### Calculated electron affinity and band gap of sheets that contain iodine

Listed: 13 sheets that contain iodine, with their electron affinity and band gap from r2SCAN calculations in VASP 6.6.1. Before these calculations, the structures had been relaxed with PBEsol.

| crystal | electron affinity (eV) | band gap (eV) |
|---|---|---|
| KI | 1.19 | 4.87 |
| RbI | 1.16 | 4.73 |
| CaMg2I6 | 2.53 | 4.20 |
| TlI | 2.26 | 3.03 |
| BiSbI6 | 3.77 | 2.60 |
| Ge2IBr3 | 3.89 | 2.39 |
| InI | 2.52 | 2.32 |
| GeIBr | 3.83 | 2.25 |
| TaNbSe2S2I4 | 3.66 | 1.62 |
| NbSeSI2 | 3.78 | 1.61 |
| TaSeSI2 | 3.59 | 1.58 |
| NbI2O | 4.26 | 1.23 |
| NbSI2 | 4.75 | 0.74 |

The band gap tends to be smaller where the electron affinity is larger. This does not hold for Ge2IBr3 and TaSeSI2. The electron affinity of Ge2IBr3, 3.89 eV, exceeds the 3.59 eV of TaSeSI2, but the band gap of Ge2IBr3 is larger: 2.39 eV against 1.58 eV.

Average band gap of the 4 crystals that contain niobium: 1.30 eV. Of the others: 3.11 eV. Similar electron affinity, different band gap: CaMg2I6 has 2.53 eV and 4.20 eV, InI has 2.52 eV and 2.32 eV. The band gap is largest for KI (4.87 eV) and smallest for NbSI2 (0.74 eV).